# A table of elastic constant C12, elastic constant C11 and elastic constant C13 for crystals of two elements

Below are the elastic constant C12, elastic constant C11 and elastic constant C13 of 17 crystals of two elements. None of these numbers comes from experiment. They were all calculated in UPET at the PET-OMat-S level.

| crystal | structure | C12 (GPa) | C11 (GPa) | C13 (GPa) |
|---|---|---|---|---|
| Nb2Ru3 | R-3m | 210.26 | 298.86 | 159.26 |
| GeO2 | P4_2/mnm | 203.51 | 192.26 | 146.09 |
| CoPt | WC type | 144.30 | 351.92 | 137.33 |
| Nb8Cr | I4/mmm | 143.28 | 235.17 | 144.61 |
| FeNi2 | P-6m2 | 129.49 | 275.90 | 82.19 |
| Ti2N | P-31m | 117.75 | 333.60 | 112.57 |
| Ni2Cu5 | R-3m | 114.98 | 275.42 | 94.93 |
| Cu5Pt | R-3m | 103.10 | 121.74 | 106.15 |
| Ta2Ga3 | P4/m | 96.96 | 216.19 | 94.01 |
| In2Pd3 | R-3m | 96.60 | 179.55 | 65.64 |
| Co2As | P4/nmm | 96.18 | 234.56 | 112.14 |
| AlAg | NiAs type | 77.11 | 112.54 | 56.75 |
| Al5Cu | R-3c | 75.80 | 115.58 | 58.59 |
| Mg3P2 | P-3m1 | 51.95 | 115.68 | 33.00 |
| Li2Pt | P6_3/mmc | 51.56 | 102.57 | 14.63 |
| Si2Pb | P3m1 | 30.97 | 88.93 | 24.63 |
| GeS | R3m | 25.49 | 88.06 | 28.99 |

For Nb2Ru3 the elastic constant C13 is 159.26 GPa. No crystal in the table goes above that. For Li2Pt it is 14.63 GPa, and none goes below. There is a trend here. As the elastic constant C12 goes up, the elastic constant C13 tends to go up too. Expect some exceptions. The trend does not hold for every pair. Compare FeNi2 with Co2As. The elastic constant C12 of FeNi2 is 129.49 GPa, that of Co2As is 96.18 GPa. But the elastic constant C13 of FeNi2 is lower, at 82.19 GPa against 112.14 GPa. We see the same kind of exception for Li2Pt and GeS. The elastic constant C12 is higher for Li2Pt (51.56 GPa) than for GeS (25.49 GPa). The elastic constant C13 does not follow. It is lower for Li2Pt (14.63 GPa) than for GeS (28.99 GPa).